## Calculated elastic constant C44, volume per atom and Young's modulus for crystals that contain bromine

This table covers 9 crystals that contain bromine. It shows elastic constant C44, volume per atom and Young's modulus. These were computed with SevenNet-l3i5+D3(BJ), using SevenNet 0.13.0.

```
crystal,structure,C44 (GPa),volume per atom (Å³),Young's modulus (GPa)
Zr2BrN2Cl,R3m,13.33,18.04,64.95
RbLiBrCl,R3m,14.13,26.45,18.55
Cd3Br4F2,I4/mmm,3.35,30.76,26.10
LuScBr2O2,P4mm,9.87,18.72,61.95
GePbBr6,P312,2.19,33.75,8.35
ZrPbBr6,P312,2.99,34.38,9.89
TiPbBr6,P312,2.71,32.62,10.19
CsKSI3Br3,R3m,2.11,36.13,7.22
Zn2PBr,P3m1,5.34,23.44,35.20
```

CsKSI3Br3 has the largest volume per atom, at 36.13 Å³. Zr2BrN2Cl has the smallest, at 18.04 Å³. There is a tendency here. A larger volume per atom mostly means a lower Young's modulus. Cd3Br4F2 and RbLiBrCl are one exception. The volume per atom of Cd3Br4F2 is larger (30.76 Å³ against 26.45 Å³). But its Young's modulus is higher (26.10 GPa against 18.55 GPa). The mean volume per atom is 33.58 Å³ for the 3 crystals that contain lead, and 25.59 Å³ for the others. A caveat: calculations of this kind cannot tell us if every crystal here can be made. Some are known only on paper.